**Electron affinity, ionisation energy and band gap of films with (010) faces, calculated values**

The following table reports calculated electron affinity, ionisation energy and band gap for 8 films with (010) faces. The calculations were made with HSE06, and the unnamed code was used throughout.

| crystal | crystal structure | film | electron affinity (eV) | ionisation energy (eV) | band gap (eV) |
|---|---|---|---|---|---|
| CdGeN2(010) | Pna2_1 | 13.7 Å | 4.21 | 6.3 | 2.1 |
| ZnCd2Hg2S5(010) | Cm | 8.1 Å | 4.18 | 6.4 | 2.2 |
| SrS3(010) | Aea2 | 16.1 Å | 3.29 | 5.6 | 2.3 |
| CuWO4(010) | P2/c | 11.0 Å | 6.33 | 9.1 | 2.8 |
| YS2(010) | C2/m | 8.5 Å | 2.74 | 5.6 | 2.8 |
| CaO2(010) | C2/c | 8.9 Å | 1.13 | 4.3 | 3.2 |
| Li2O(010) | Pnma | 4.6 Å | 1.04 | 4.7 | 3.7 |
| MgVO3(010) | Cmcm | 10.1 Å | 2.94 | 6.7 | 3.7 |

Crystals with a higher ionisation energy tend, on the whole, to have a larger electron affinity as well. An exception is found in MgVO3(010) and CdGeN2(010). The ionisation energy of MgVO3(010) is higher (6.7 eV against 6.3 eV), but its electron affinity, at 2.94 eV, is smaller than that of CdGeN2(010), at 4.21 eV.